The values of mean nearest-neighbour distance and longitudinal speed of sound in this table are calculated, not measured. They come from SevenNet-0 runs in SevenNet for 9 crystals of the NiAs type. Mean atomic masses are taken from the formulas.

```
crystal	mean atomic mass (u)	mean nearest-neighbour distance (Å)	longitudinal speed of sound (km/s)
PdTe	117.01	2.82	3.475
WN	98.92	2.20	6.027
HfN	96.25	2.27	5.539
NiTe	93.15	2.65	3.894
ScTe	86.28	2.95	4.146
FePd	81.13	2.66	4.470
GaAs	72.32	2.71	3.426
CoCu	61.24	2.49	4.931
NbN	53.46	2.22	7.803
```

Where the mean nearest-neighbour distance is larger, the longitudinal speed of sound is mostly lower. ScTe has a larger mean nearest-neighbour distance than GaAs, at 2.95 Å against 2.71 Å. Yet its longitudinal speed of sound is higher, at 4.146 km/s against 3.426 km/s. The largest mean nearest-neighbour distance here is 2.95 Å, for ScTe. The smallest is 2.20 Å, for WN.